Calculated band gaps for crystals of two elements

Below you find the band gaps for 10 crystals of two elements. The numbers are calculated values. We used mTASK in VASP. We did not relax the structures with the same method. That step was done with HSE06. Mean atomic mass comes straight from the chemical formula, not from the calculations.

| crystal | mean atomic mass (u) | band gap (eV) |
|---|---|---|
| GeTe (R3m) | 100 | 0.72 |
| SiSn (P-3m1) | 73 | 1.04 |
| SiSn (P6_3mc) | 73 | 1.16 |
| YN (rock salt) | 51 | 1.24 |
| GaN (zinc blende) | 42 | 2.64 |
| SiC (P6_3mc) | 20 | 3.05 |
| BeTe (zinc blende) | 68 | 3.32 |
| MgC2 (P4_2/mnm) | 16 | 3.63 |
| NaO (P4_2/mnm) | 19 | 5.38 |
| LiO (P4_2/mnm) | 11 | 5.65 |

Compare the mean atomic mass with the band gap. On the whole, a higher mean atomic mass comes with a smaller band gap. Take BeTe and GaN. The mean atomic mass of BeTe is higher, 68 u against 42 u. But its band gap is larger, 3.32 eV against 2.64 eV. Of all crystals here, LiO has the largest band gap: 5.65 eV. GeTe has the smallest band gap: 0.72 eV.